**Calculated minimum optical phonon frequency and longitudinal speed of sound, crystals that contain carbon**

We calculate minimum optical phonon frequency and longitudinal speed of sound for 7 crystals that contain carbon with GFN1-xTB, running tblite 0.8.0, and list the results below.

| crystal | structure | min. optical phonon at Γ (cm⁻¹) | longitudinal speed of sound (km/s) |
|---|---|---|---|
| ZrV3C4 | Pm-3m | 144.5 | 7.891 |
| Ti5MoC6 | C2/m | 159.8 | 8.718 |
| Ge5PbC6 | P3m1 | 51.5 | 6.414 |
| Ge3C | P-4m2 | 78.2 | 5.497 |
| NbSi3Ge2C2 | Cm | 71.9 | 5.568 |
| Si4GeC5 | I-4m2 | 162.3 | 10.242 |
| V4C3 | Cmmm | 150.2 | 6.941 |

We see a general tendency for a higher longitudinal speed of sound to go with a higher minimum optical phonon frequency. Compare Ge5PbC6 with Ge3C: the longitudinal speed of sound of Ge5PbC6 is higher (6.414 km/s against 5.497 km/s), and still its minimum optical phonon frequency is lower, at 51.5 cm⁻¹ against 78.2 cm⁻¹. The longitudinal speed of sound spans from 5.497 km/s for Ge3C to 10.242 km/s for Si4GeC5.